**Overview of density of states near the Fermi level, formation energy and volume per atom in crystals of space group P3m1**

This table collects 11 crystals of space group P3m1. Their density of states near the Fermi level, formation energy and volume per atom were calculated with GPAW at the PBE level. The mean atomic mass is not a calculated result. It follows directly from the formula.

```
crystal      mean atomic mass (u)  DOS within 0.2 eV of the Fermi level (states/eV per atom)  formation energy (eV/atom)  volume per atom (Å³)
VSnPbC                      97.22                                                       0.81                      0.7385                  21.1
NiSnN2                      51.35                                                       0.61                      0.4912                  13.1
Co2CuAg                     72.32                                                       0.57                      0.2066                  13.1
CoCuSnBi                   112.54                                                       0.67                      0.0731                  19.3
In3AsPN                     77.39                                                       0.12                      0.0422                  23.7
SiPb3Se                    145.73                                                       0.36                      0.0230                  31.3
TaNbMo                     123.27                                                       0.96                     −0.0808                  17.3
In2Au3Pd3Sn                139.84                                                       0.31                     −0.2086                  19.5
HfTa3As2C2                 111.90                                                       0.80                     −0.3152                  14.9
TiCoNiSi6                   37.11                                                       0.27                     −0.3761                  14.3
ZnCuO2                      40.23                                                       0.71                     −0.8611                  12.1
```

If you sort by density of states near the Fermi level, TaNbMo comes out on top with 0.96 states/eV per atom, while In3AsPN sits at the bottom with 0.12 states/eV per atom. The volume per atom does not follow the density of states near the Fermi level in any obvious pattern within this set.